Exercise: comparing change in volume per atom, substitution energy and distance to the site's neighbours across germanium-doped crystals

Using r2SCAN as implemented in the unnamed plane-wave code, the change in volume per atom, substitution energy and distance to the site's neighbours were calculated for 8 germanium-doped crystals. The results are shown below.

```
crystal     crystal structure                      defect  change in volume (%)  substitution energy (eV)  mean distance to neighbours (Å)
ZnS               zinc blende  Ge-doped, cell of 32 atoms                 2.339                     2.754                            2.575
Y3AlN4                   R-3m  Ge-doped, cell of 32 atoms                 5.358                     6.635                            2.627
LiRh2Si2               P4/mbm  Ge-doped, cell of 30 atoms                 0.736                     0.709                            2.625
AlN               zinc blende  Ge-doped, cell of 54 atoms                 0.124                     4.630                            1.882
CoNi3Si4                   Pm  Ge-doped, cell of 32 atoms                 0.722                     0.584                            2.443
CoSi2                fluorite  Ge-doped, cell of 24 atoms                 3.676                     2.574                            2.521
CdCu2SnSe4              I-42m  Ge-doped, cell of 32 atoms                −1.492                     0.332                            2.426
Mg2Al3GaO8               R-3m  Ge-doped, cell of 28 atoms                 2.930                     6.509                            2.051
```

In this set, no crystal has a substitution energy above that of Ge-doped Y3AlN4 (6.635 eV), and none has one below that of Ge-doped CdCu2SnSe4 (0.332 eV). On the whole, a larger change in volume per atom goes with a higher substitution energy in this table. A case that runs against it is Ge-doped LiRh2Si2, whose change in volume per atom of 0.736 % exceeds the 0.124 % of Ge-doped AlN, while its substitution energy of 0.709 eV is lower than the value for Ge-doped AlN, 4.630 eV. The 3 crystals that contain aluminium have a mean substitution energy of 5.925 eV. The others have a mean of 1.391 eV.

We consider neutral defects only, with energies given for atoms exchanged with the pure elements.